Table 1 lists the volume per atom, density and maximum zone-centre phonon frequency without LO shift of 10 crystals that contain aluminium, calculated at the optB88-vdW level with VASP.

```
crystal                   volume per atom (Å³)  density (g/cm³)  max. phonon at Γ, no LO shift (cm⁻¹)
AlN (P-6m2)                             12.222            2.784                                849.79
TiAl3 (Cmmm)                            16.264            3.288                                350.11
Al2SbP (P3m1)                           25.155            3.411                                403.04
Al2SbAs (P3m1)                          26.694            3.898                                346.65
AlCuO2 (P6_3/mmc)                       10.159            5.007                                827.54
YAlO3 (cubic perovskite)                10.120            5.378                                781.14
AlNi (CsCl type)                        12.038            5.909                                280.31
Al3NiAg2 (P4/mmm)                       15.039            6.540                                319.78
TaAl3 (Cmmm)                            16.510            6.585                                340.61
Al3Pt2 (P-3m1)                          16.299            9.600                                339.36
```

At 849.79 cm⁻¹, the maximum zone-centre phonon frequency without LO shift of AlN is the highest in the table. That of AlNi, 280.31 cm⁻¹, is the lowest. With few exceptions, the density is lower where the maximum zone-centre phonon frequency without LO shift is higher. Exceptions do occur. AlCuO2 has a higher maximum zone-centre phonon frequency without LO shift than TiAl3 (827.54 cm⁻¹ against 350.11 cm⁻¹), yet its density is higher (5.007 g/cm³ against 3.288 g/cm³). Likewise, YAlO3 shows a higher maximum zone-centre phonon frequency without LO shift than Al2SbAs (781.14 cm⁻¹ and 346.65 cm⁻¹, respectively) but a density that is higher (5.378 g/cm³ against 3.898 g/cm³). TaAl3 and Al3Pt2 have nearly the same maximum zone-centre phonon frequency without LO shift (340.61 cm⁻¹ and 339.36 cm⁻¹) but clearly different densities (6.585 g/cm³ and 9.600 g/cm³).